**Calculated mean nearest-neighbour distance and density of crystals with the rock-salt structure**

The following table gives the mean nearest-neighbour distance and density of 11 crystals with the rock-salt structure, as calculated with r2SCAN+rVV10 in the unnamed code. Values of the mean atomic mass were taken from the chemical formula and did not come from the calculations.

| crystal | mean nearest-neighbour distance (Å) | density (g/cm³) | mean atomic mass (u) |
|---|---|---|---|
| BN | 1.745 | 3.877 | 12.41 |
| MgO | 2.098 | 3.625 | 20.15 |
| TiC | 2.160 | 4.930 | 29.94 |
| NaF | 2.286 | 2.920 | 20.99 |
| ZrN | 2.288 | 7.289 | 52.62 |
| ZrC | 2.352 | 6.590 | 51.62 |
| ZnSe | 2.645 | 6.470 | 72.18 |
| GeS | 2.685 | 4.488 | 52.34 |
| TlF | 2.756 | 8.857 | 111.69 |
| GeTe | 2.969 | 6.351 | 100.11 |
| PbTe | 3.245 | 8.134 | 167.40 |

A tendency was apparent for the mean atomic mass to be higher in crystals whose mean nearest-neighbour distance was larger. An exception to this tendency was NaF: its mean nearest-neighbour distance was larger than that of TiC (2.286 Å against 2.160 Å), yet its mean atomic mass was lower (20.99 u against 29.94 u). Of the crystals in the table, PbTe had the largest mean nearest-neighbour distance, at 3.245 Å, and BN the smallest, at 1.745 Å.